Table of crystals of space group P6_3mc with minimum direct gaps

Below are 10 crystals of space group P6_3mc. The columns give their minimum direct gaps. These values come from PBEsol calculations in Elk. The mean atomic mass does not come from the calculations. The formula fixes it.

```
crystal  mean atomic mass (u)  minimum direct gap (eV)
SiSn                     73.4                     0.33
LiZnSb                   64.7                     0.37
KSnSb                    93.2                     0.38
KSnAs                    77.6                     0.47
ZrSi2C3                  30.6                     0.59
VAlC2                    25.5                     0.82
KSnP                     62.9                     0.93
TiSiC2                   25.0                     0.99
TiSi2C3                  23.3                     1.09
ZnS                      48.7                     2.12
```

The minimum direct gap mostly falls as the mean atomic mass grows. A few crystals may break this pattern. KSnSb and SiSn go against this tendency. KSnSb has the higher mean atomic mass, 93.2 u against 73.4 u. Yet its minimum direct gap is larger, 0.38 eV against 0.33 eV. Only one element differs along KSnP 0.93 eV, KSnAs 0.47 eV, KSnSb 0.38 eV. It moves down the periodic table within its group. The minimum direct gap goes down each time. The largest minimum direct gap belongs to ZnS, with 2.12 eV. The smallest belongs to SiSn, with 0.33 eV. The 4 crystals that contain tin have a mean minimum direct gap of 0.53 eV. The remaining crystals average 1.00 eV.